### Volume per atom, Poisson's ratio and bulk modulus of crystals that contain nitrogen

Here are 16 crystals that contain nitrogen. For each I give the volume per atom, Poisson's ratio and bulk modulus as I calculated them at the PET-OMat-S level with UPET.

\begin{tabular}{lrrrr}
\hline
crystal & structure & volume per atom (Å³) & Poisson's ratio & bulk modulus (GPa) \\
\hline
AlInB6N8 & Cm & 8.32 & 0.256 & 196.2 \\
Ti3Mo2C2N3 & R3m & 10.01 & 0.287 & 269.5 \\
TiNbRuN3 & P3m1 & 10.24 & 0.347 & 248.5 \\
TiNb3N4 & Pmm2 & 10.63 & 0.280 & 299.1 \\
HfVN2 & P-6 & 11.00 & 0.283 & 246.6 \\
ZnCN2 & R-3m & 11.03 & 0.357 & 100.1 \\
ZrCrCN & P4/mmm & 11.19 & 0.241 & 211.7 \\
HfV2WN2 & P4mm & 11.89 & 0.293 & 249.4 \\
Hf3CN2 & C2/m & 11.97 & 0.236 & 248.4 \\
ScInN2 & Cmmm & 12.29 & 0.260 & 178.9 \\
SiGeSnN4 & Pm & 13.30 & 0.342 & 145.4 \\
Ga5In3N8 & P3m1 & 13.35 & 0.264 & 142.3 \\
Al5GaAsPN4 & P3 & 14.04 & 0.257 & 124.5 \\
Sn3N4 & I-43d & 15.27 & 0.289 & 90.6 \\
GaIn5N6 & P31m & 15.28 & 0.289 & 124.5 \\
AlIn5P2N4 & Cm & 17.96 & 0.299 & 93.7 \\
\hline
\end{tabular}

The Poisson's ratio ranges from 0.236 for Hf3CN2 up to 0.357 for ZnCN2. There is no pattern I can make out linking Poisson's ratio to bulk modulus for these crystals. HfV2WN2 and GaIn5N6 have nearly the same Poisson's ratio (0.293 and 0.289), but their bulk moduli differ clearly: 249.4 GPa and 124.5 GPa.